So far, 10 ruthenium vacancies have been calculated with PBEsol in Quantum ESPRESSO, and their outward shift of the neighbours, defect formation energy and maximum shift of a host atom are listed in the table.

```
crystal,crystal structure,defect,mean outward shift of neighbours (Å),defect formation energy (eV),max. shift of a host atom (Å)
AlCuRu,half-Heusler,"Ru vacancy, cell of 23 atoms",-0.791,-0.72,0.791
RuSi,P2_13,"Ru vacancy, cell of 31 atoms",-0.065,0.25,0.166
AlRu,P4/mmm,"Ru vacancy, −2.4% biaxial strain in the (001) plane, cell of 31 atoms",-0.010,0.36,0.016
Ru4SiGe3,R3,"Ru vacancy (next to 6 Ge, 6 Ru and 1 Si), cell of 31 atoms",-0.066,0.83,0.199
RuGe,CsCl type,"Ru vacancy, cell of 31 atoms",-0.052,1.43,0.052
Al4CuRu,R-3m,"Ru vacancy, cell of 23 atoms",0.010,1.50,0.019
Al4RhRu3,Im-3m,"Ru vacancy, cell of 31 atoms",0.002,1.66,0.025
Ru,fcc,"Ru vacancy, cell of 26 atoms",0.027,2.78,0.027
RuReB4,P-6m2,"Ru vacancy, cell of 23 atoms",-0.043,4.25,0.078
TiRuO4,P-42_1m,"Ru vacancy, cell of 23 atoms",0.125,4.29,0.230
```

Ranked by outward shift of the neighbours, the Ru vacancy in TiRuO4 stands at the top with 0.125 Å and the Ru vacancy in AlCuRu at the bottom with -0.791 Å. Where the defect formation energy is higher, the outward shift of the neighbours is usually larger too. The trend does not hold for the Ru vacancy in RuReB4 and the Ru vacancy in Al4CuRu. Although the Ru vacancy in RuReB4 has the higher defect formation energy (4.25 eV against 1.50 eV), its outward shift of the neighbours is smaller: -0.043 Å against 0.010 Å.